This table lists the formation energy, density of states near the Fermi level and density of 17 crystals of three elements. All values were calculated with r2SCAN in the unnamed code.

| crystal | formation energy (eV/atom) | DOS within 0.2 eV of the Fermi level (states/eV per atom) | density (g/cm³) |
|---|---|---|---|
| TiBiO3 (R-3c) | -2.1726 | 0.4 | 8.4 |
| Zr3HfN4 (Cmmm) | -1.9306 | 0.3 | 8.8 |
| Y3Sb2S (P-3m1) | -1.6724 | 0.3 | 5.6 |
| NbV3N4 (P4/mmm) | -1.1080 | 0.8 | 6.8 |
| Ti2PtSi2 (P4/mbm) | -0.9452 | 0.6 | 7.8 |
| Al3Ni2Ru (P4/mmm) | -0.7140 | 0.3 | 6.7 |
| LaGeSn (I-4m2) | -0.6615 | 0.4 | 6.7 |
| TaNbP2 (P4/mmm) | -0.6001 | 0.7 | 8.6 |
| TiTaGe (I4/mmm) | -0.5204 | 0.5 | 9.8 |
| La2InNi2 (P4/mbm) | -0.4381 | 0.7 | 7.5 |
| W2MoN3 (I4/mmm) | -0.1290 | 0.3 | 13.6 |
| VCu2Ge (P4/mmm) | -0.0631 | 0.5 | 8.2 |
| TiCo6Mo (P-6m2) | 0.0125 | 0.8 | 9.3 |
| TaSiC2 (R-3m) | 0.0865 | 0.2 | 9.9 |
| GeSn3Pb4 (Cm) | 0.1433 | 0.1 | 7.1 |
| GaAgSn (R3m) | 0.1870 | 0.4 | 7.7 |
| ScGa3C3 (P-6m2) | 0.5437 | 0.5 | 4.9 |

The formation energy and the density do not follow each other in any clear way here. The highest density here is that of W2MoN3, 13.6 g/cm³, and the lowest is that of ScGa3C3, 4.9 g/cm³.